This table holds calculated bulk modulus and shear modulus for 12 crystals of space group P2_1/m. The method is SevenNet-l3i5, and the program is SevenNet. Mean atomic mass comes from the formula, not from the calculations.

```
crystal	bulk modulus (GPa)	shear modulus (GPa)	mean atomic mass (u)
Pt2SiGe	142	28	122.7
Hf2NiPtSi2	179	59	111.2
ZrHfSe4	65	26	97.6
VCo2PtSi2	205	60	70.0
ZrHfS4	72	36	66.3
ZrHfO4	137	39	55.6
CoNiSiGe	168	43	54.6
Ni2SiGe	163	46	54.5
HfVO4	106	24	48.9
MoTeO6	141	102	39.9
CoNiB2	296	87	34.8
NaLi2F3	45	27	15.6
```

A higher shear modulus tends to go with a higher bulk modulus. MoTeO6 and Hf2NiPtSi2 break the pattern. The shear modulus of MoTeO6 is higher (102 GPa against 59 GPa), but its bulk modulus is lower (141 GPa against 179 GPa). Bulk modulus falls at each step down the group: ZrHfO4 137 GPa, ZrHfS4 72 GPa, ZrHfSe4 65 GPa.